Calculated volume per atom and formation energy of crystals of space group Pbcn

The volume per atom and formation energy listed here for 9 crystals of space group Pbcn are calculated values. We obtained them with MACE-MPA-0 in MACE 0.3.16. No calculation went into the mean atomic mass. It is derived from the formula of each crystal.

```
crystal  volume per atom (Å³)  formation energy (eV/atom)  mean atomic mass (u)
La2O3                   17.32                       -3.56                 65.16
YTaO4                   13.09                       -3.26                 55.64
Al2O3                    8.54                       -3.08                 20.39
NbAlO4                  10.46                       -2.90                 30.65
SnO2                    12.29                       -1.81                 50.24
GeO2                     9.56                       -1.75                 34.88
In2O3                   12.81                       -1.70                 55.53
VS2                     16.39                       -0.74                 38.35
Nb2C                    14.09                       -0.51                 65.94
```

Across the table, a larger volume per atom tends to go with a higher mean atomic mass. VS2 and YTaO4 are an example where the tendency fails: the volume per atom of VS2 is larger (16.39 Å³ against 13.09 Å³), and still its mean atomic mass, 38.35 u, is lower than the 55.64 u found for YTaO4.